# Density of states near the Fermi level and work function of films with (10-10) faces

The table below covers 10 films with (10-10) faces and gives the density of states near the Fermi level and work function of each. vdW-DF-C09 calculations in SIESTA 5.4.2 supply every value. Before these calculations, we relax all crystal structures with PBEsol.

\begin{tabular}{lrrrr}
\hline
crystal & crystal structure & film & DOS within 0.2 eV of the Fermi level (states/eV per atom) & work function (eV) \\
\hline
NiCu(10-10) & R-3m & 3.6 Å & 1.5 & 4.91 \\
RuRe(10-10) & R-3m & 4.7 Å & 0.9 & 4.73 \\
FeGe(10-10) & P6/mmm & 9.9 Å & 0.7 & 4.34 \\
CuAu5Sn6(10-10) & P-3m1 & 11.2 Å & 0.5 & 4.31 \\
TaN(10-10) & NiAs type & 7.5 Å & 0.5 & 4.07 \\
Ti2Ga(10-10) & P6\_3/mmc & 3.9 Å & 2.1 & 3.76 \\
Zr2MoN3(10-10) & – & 8 Å, Mo at the surface & 0.6 & 3.64 \\
Zr2TaN3(10-10) & – & 8 Å, Ta at the surface & 0.3 & 3.43 \\
Zr2HfN3(10-10) & P-3m1 & 11.1 Å & 0.4 & 3.41 \\
HfN(10-10) & NiAs type & 8.1 Å & 0.3 & 3.24 \\
\hline
\end{tabular}

In most cases, a crystal whose density of states near the Fermi level is higher also has a larger work function. Ti2Ga(10-10) and FeGe(10-10) run against this tendency: Ti2Ga(10-10) has the higher density of states near the Fermi level (2.1 states/eV per atom against 0.7 states/eV per atom), yet its work function is smaller (3.76 eV against 4.34 eV).